# Formation energy, maximum zone-centre phonon frequency without LO shift, minimum optical phonon frequency and volume per atom of crystals that contain niobium

Calculations with PET-OMAD-S, run in UPET, provide the formation energy, maximum zone-centre phonon frequency without LO shift, minimum optical phonon frequency and volume per atom of the 12 crystals that contain niobium listed below.

```
crystal,formation energy (eV/atom),"max. phonon at Γ, no LO shift (cm⁻¹)",min. optical phonon at Γ (cm⁻¹),volume per atom (Å³)
NbAs2PI2 (Imm2),-0.1057,330.2,27.88,26.379
NbAl (Cmmm),-0.2654,314.6,200.46,16.428
NbP2 (P6/mmm),-0.0024,305.7,-34.45,14.361
NbV4Mo (F-43m),-0.0134,405.2,164.10,14.210
Ta2Nb2BC (P-3m1),-0.4720,653.0,56.07,14.068
NbW2Si6 (C2/m),-0.4847,391.4,152.66,13.704
Ti3NbSi2C2 (Pmm2),-0.3389,721.3,100.79,13.474
TiNbC (P3m1),-0.6443,629.6,212.25,13.317
HfNb3Si2C6 (P3m1),0.0165,827.8,36.50,13.062
Ta2NbC3 (I4/mmm),-0.6722,635.5,109.63,10.972
Ta3NbC4 (Pmmm),-0.6760,661.2,81.02,10.965
TiTaNbN3 (P3m1),-1.4316,601.4,113.89,10.104
```

A larger volume per atom is usually accompanied by a higher formation energy in this table. Not every crystal fits. NbAl has a larger volume per atom than HfNb3Si2C6 (16.428 Å³ against 13.062 Å³), but a lower formation energy (−0.2654 eV/atom against 0.0165 eV/atom).

For TiNbC the volume per atom is 13.317 Å³ and for HfNb3Si2C6 it is 13.062 Å³, nearly the same value, but the formation energy is −0.6443 eV/atom for the former and 0.0165 eV/atom for the latter. Among the crystals in the table, HfNb3Si2C6 has the highest formation energy, at 0.0165 eV/atom, while TiTaNbN3 has the lowest, at −1.4316 eV/atom.

The negative entries among the phonon frequencies represent imaginary modes, and a structure that has them is not stable in the form for which they were computed.